## Calculated values of effective hole mass and effective electron mass for crystals of four elements

Using PBE in GPAW, we calculated the effective hole mass and effective electron mass of 18 crystals of four elements, which the table below summarizes.

```
crystal               hole mass (mₑ)  electron mass (mₑ)
Ag2P2TeS5 (Cm)                  1.07                1.72
Hf2SiGeO8 (R3m)                 2.11                0.71
Hf2SiGeO8 (P-1)                 2.08                0.60
Cs2SnICl5 (I4mm)                1.27                0.55
ZnCdSn2O4 (Pm)                  1.73                0.52
HfSiGeSe6 (P2)                  1.03                0.50
NaYZr2O6 (Amm2)                 1.77                0.50
Cs2InAuBr6 (Pmn2_1)             1.69                0.48
HfSnPb2O6 (Pmm2)                0.68                0.43
K2CuBiCl6 (Fm-3m)               0.49                0.38
HfCd2SnO6 (R3)                  1.51                0.27
BaCdSn2O6 (R3)                  2.28                0.22
MgZn2CdO4 (P1)                  0.65                0.18
GaInCdSe4 (I-4)                 0.29                0.12
NaBiSeS (I4_1md)                0.15                0.12
Zn3Cd3Se2S4 (P3m1)              0.40                0.11
MgGeAsP (I2_12_12_1)            0.20                0.11
MgCd2Te2Se (P3m1)               0.22                0.10
```

Values of the effective hole mass lie between 0.15 mₑ, for NaBiSeS, and 2.28 mₑ, for BaCdSn2O6. A larger effective electron mass is, in most cases, accompanied by a larger effective hole mass. The trend does not hold for Ag2P2TeS5 and BaCdSn2O6. Although the effective electron mass of Ag2P2TeS5 is larger (1.72 mₑ compared with 0.22 mₑ), its effective hole mass is smaller, at 1.07 mₑ against 2.28 mₑ.